Listed below are 9 crystals of space group Pmc2_1 together with their volume per atom and minimum direct gap, as obtained from calculations with rev-vdW-DF2 in CP2K 2026.2.

| crystal | volume per atom (Å³) | minimum direct gap (eV) |
|---|---|---|
| WMoO6 | 12.68 | 2.2 |
| LiTeH | 22.83 | 1.9 |
| Mo2SeS3 | 18.88 | 1.4 |
| GeSnSe2 | 26.52 | 0.9 |
| WMoTe3S | 24.81 | 0.9 |
| GeSnTe2 | 31.58 | 0.6 |
| Li2TaNbS6 | 19.80 | 0.5 |
| TaNbAg2S6 | 22.17 | 0.3 |
| TaNbCu2S6 | 19.54 | 0.3 |

Comparing the columns for volume per atom and minimum direct gap reveals no consistent trend. For the rest of the table the mean minimum direct gap is 1.3 eV, whereas for the 3 crystals that contain niobium it is 0.4 eV.